We calculate the density and volume per atom of 10 crystals of space group C2/m with vdW-DF-cx, using SIESTA 5.4.2, and collect the results in the table below. Note the difference in origin: the calculations give the other values, while the formula gives the mean atomic mass.

| crystal | mean atomic mass (u) | density (g/cm³) | volume per atom (Å³) |
|---|---|---|---|
| NbPt2Te6 | 138.7 | 8.748 | 26.34 |
| SiGePb2 | 128.8 | 6.847 | 31.23 |
| As2Te3 | 106.5 | 6.274 | 28.20 |
| Hf3NbSe8 | 105.0 | 7.323 | 23.81 |
| ZrHfSe4 | 97.6 | 6.525 | 24.84 |
| HfRu3N4 | 67.2 | 10.882 | 10.26 |
| LiAsBr4 | 66.9 | 4.158 | 26.72 |
| Hf2TiS6 | 66.4 | 5.407 | 20.38 |
| MoP2 | 52.6 | 5.983 | 14.61 |
| Zr3CN2 | 52.3 | 7.080 | 12.26 |

The volume per atom ranges from 10.26 Å³ for HfRu3N4 up to 31.23 Å³ for SiGePb2. As the volume per atom rises, the mean atomic mass tends to rise too. Compare LiAsBr4 and Hf3NbSe8: the volume per atom is 26.72 Å³ for LiAsBr4 and 23.81 Å³ for Hf3NbSe8, while the mean atomic mass is 66.9 u and 105.0 u. So LiAsBr4 has the larger volume per atom but a lower mean atomic mass. A similar volume per atom does not guarantee a similar mean atomic mass: NbPt2Te6 and LiAsBr4 have 26.34 Å³ and 26.72 Å³, but 138.7 u and 66.9 u.